Using UPET 0.3.1 at the PET-OMAD-S level, I obtained the change in volume per atom and distance to the site's neighbours for 13 point defects in crystals that contain germanium, as tabulated below.

```
crystal   crystal structure                      defect  change in volume (%)  mean distance to neighbours (Å)
Ca2CuGe                Amm2                      25% Cd                  3.16                           2.7026
Si2GeSn                P3m1                      25% Bi                  2.00                           2.6848
Si4Ge                  R-3m  Mg-doped, cell of 30 atoms                  1.78                           2.5448
CdGeAs2                Amm2  Sb-doped, cell of 32 atoms                  1.53                           2.7051
Pt4Si3Ge             P2_1/m                    6.25% Ag                  0.65                           2.7255
SiGe2Sn3               Imm2                      10% As                  0.47                           2.6287
TiSiGe                 Fdd2  Zn-doped, cell of 36 atoms                  0.46                           2.7234
Au6GeSn                Pmm2  Sb-doped, cell of 32 atoms                  0.28                           2.9606
MoGe2                  Pnma                       25% W                  0.15                           2.6618
SiGe3                    Cm                    11.1% Ga                 -0.01                           2.4367
SiGe11                 P3m1                    3.03% Ga                 -0.09                           2.4225
Ge3N4                P6_3/m  Pt-doped, cell of 28 atoms                 -0.38                           2.0001
Ca2CdGe                Fmmm                    6.25% Hf                 -2.16                           3.3127
```

At the upper end of the change in volume per atom values lies Ca2CuGe with 25% Cd with 3.16 %. At the lower end lies Ca2CdGe with 6.25% Hf with -2.16 %. No consistent trend links the change in volume per atom to the distance to the site's neighbours among these crystals.